Computed substitution energy and change in volume per atom for point defects in crystals that contain hafnium

Listed are 10 point defects in crystals that contain hafnium with their substitution energy and change in volume per atom, each calculated with PET-OMAD-S in UPET.

| crystal | crystal structure | defect | substitution energy (eV) | change in volume (%) |
|---|---|---|---|---|
| MgHfP2 | R-3m | Se-doped, cell of 28 atoms | -0.86 | 0.659 |
| HfWO5 | Pmma | Nb-doped, cell of 28 atoms | -0.29 | 1.302 |
| HfTiGa4 | I-4m2 | Si-doped, cell of 24 atoms | 0.04 | -0.536 |
| HfTi3Be4Si4 | P2/m | Y-doped, cell of 24 atoms | 0.40 | 4.407 |
| HfSiC2 | P6_3mc | Sb-doped, +0.8% biaxial strain in the (0001) plane, cell of 32 atoms | 1.50 | 1.376 |
| HfW2 | cubic Laves | V-doped, cell of 24 atoms | 1.70 | -1.223 |
| Zr3HfS8 | Pm | Ta-doped, cell of 24 atoms | 1.89 | -1.783 |
| HfN | rock salt | Pd-doped, cell of 32 atoms | 4.47 | 0.801 |
| HfTaNbC3 | P3m1 | Na-doped, cell of 24 atoms | 5.33 | 0.135 |
| HfTiN2 | P4/mmm | Pb-doped, cell of 32 atoms | 7.15 | 4.015 |

Across these crystals, the substitution energy gives no clear indication of the change in volume per atom. Energies are for neutral defects whose atoms are exchanged with the pure elements.